Here we compare 8 crystals that contain boron. For each one the table gives the band gap, density and formation energy. The values come from PBE+D3(BJ) calculations in CP2K.

| crystal | structure | band gap (eV) | density (g/cm³) | formation energy (eV/atom) |
|---|---|---|---|---|
| InB4P5 | Cm | 0.0 | 3.8 | -0.20 |
| Al4B4P7N | Cm | 0.0 | 2.7 | -0.22 |
| InBSbN | P3m1 | 0.0 | 6.2 | 0.14 |
| Ga2InB2As5 | I-4m2 | 0.2 | 5.4 | 0.07 |
| B4Sb3As | Amm2 | 0.8 | 5.9 | 0.34 |
| AlB5As3N3 | C2 | 1.0 | 3.0 | -0.15 |
| BP | wurtzite | 1.1 | 3.0 | -0.50 |
| AlB5P3N3 | C2 | 1.2 | 2.1 | -0.36 |

At the top of the density scale stands InBSbN, with 6.2 g/cm³. At the bottom stands AlB5P3N3, with 2.1 g/cm³. Crystals with a higher density mostly have a higher formation energy as well.

An exception is BP against Al4B4P7N. Its density is higher (3.0 g/cm³ against 2.7 g/cm³), yet its formation energy is lower (-0.50 eV/atom against -0.22 eV/atom). Group the crystals. Those that contain aluminium (3 of them) average 2.6 g/cm³ in density. The remaining ones average 4.9 g/cm³. As a rule, PBE+D3(BJ) underestimates band gaps compared with measurement.